We calculate the net spin moments per atom of 9 crystals that contain phosphorus with r2SCAN, using VASP 6.6.1, and collect the results in the table below. The formula fixes the mean atomic mass, so this column is not a calculated result.

<table>
<tr><th>crystal</th><th>mean atomic mass (u)</th><th>net moment per atom (μB)</th></tr>
<tr><td>LiNiP2O7 (C2)</td><td>21.8</td><td>0.092</td></tr>
<tr><td>NaMnPO4 (Pnma)</td><td>24.7</td><td>0.714</td></tr>
<tr><td>FePO4 (Pnma)</td><td>25.1</td><td>0.833</td></tr>
<tr><td>BaCo2AsPO8 (R3)</td><td>37.6</td><td>0.462</td></tr>
<tr><td>MnP (Pnma)</td><td>43.0</td><td>0.813</td></tr>
<tr><td>FeP (Pnma)</td><td>43.4</td><td>0.000</td></tr>
<tr><td>Fe2P (antifluorite)</td><td>47.6</td><td>0.871</td></tr>
<tr><td>Mn3Fe3SbP2 (P-6)</td><td>57.3</td><td>1.524</td></tr>
<tr><td>GdPd2P2 (I4/mmm)</td><td>86.4</td><td>1.401</td></tr>
</table>

Crystals with a higher mean atomic mass mostly have a larger net spin moment per atom as well. A case that does not fit is the comparison of FeP (mean atomic mass 43.4 u, net spin moment per atom 0.000 μB) with NaMnPO4 (mean atomic mass 24.7 u, net spin moment per atom 0.714 μB), where the higher mean atomic mass is accompanied by a smaller net spin moment per atom.